This table holds the calculated formation energy and density of states near the Fermi level of 18 crystals of four elements. The calculations were done in GPAW 26.7.0 at the PBEsol level.

```
crystal      structure  formation energy (eV/atom)  DOS within 0.2 eV of the Fermi level (states/eV per atom)
ZnBePb2As4       I-42m                       0.007                                                       0.08
MgPbAsP            R3m                      −0.030                                                       0.21
ZrHf3Si2Ge2         Pm                      −0.835                                                       0.26
TaMoSi3Ge         Amm2                      −0.452                                                       0.27
TiNb2MoN4         P2/m                      −1.184                                                       0.27
SrCaNb2O6        I-42m                      −2.910                                                       0.28
Zn3Ag3AsP2         P-6                       0.166                                                       0.29
TiTaPb2O6       P4/mmm                      −2.253                                                       0.29
ZrSi3SnC3         P3m1                       0.300                                                       0.29
NaSr2SiCl         P4mm                      −0.735                                                       0.30
Sr2FeCoO6       P4/mmm                      −1.930                                                       0.35
In3Au3Bi2N2       P4mm                       0.485                                                       0.43
CoNi3SiGe         P3m1                      −0.413                                                       0.58
Co2Cu2AsP         P4mm                      −0.071                                                       0.63
Ti2Ga2GeSn        P4mm                      −0.381                                                       0.64
TiAl3CoW          Amm2                      −0.223                                                       0.65
CaZrNi4Ge4        C2/m                      −0.590                                                       0.70
LuAlNiRe         F-43m                      −0.033                                                       0.80
```

The density of states near the Fermi level does not follow the formation energy in any clear way in this set. LuAlNiRe has the highest density of states near the Fermi level of all entries (0.80 states/eV per atom), while ZnBePb2As4 has the lowest (0.08 states/eV per atom).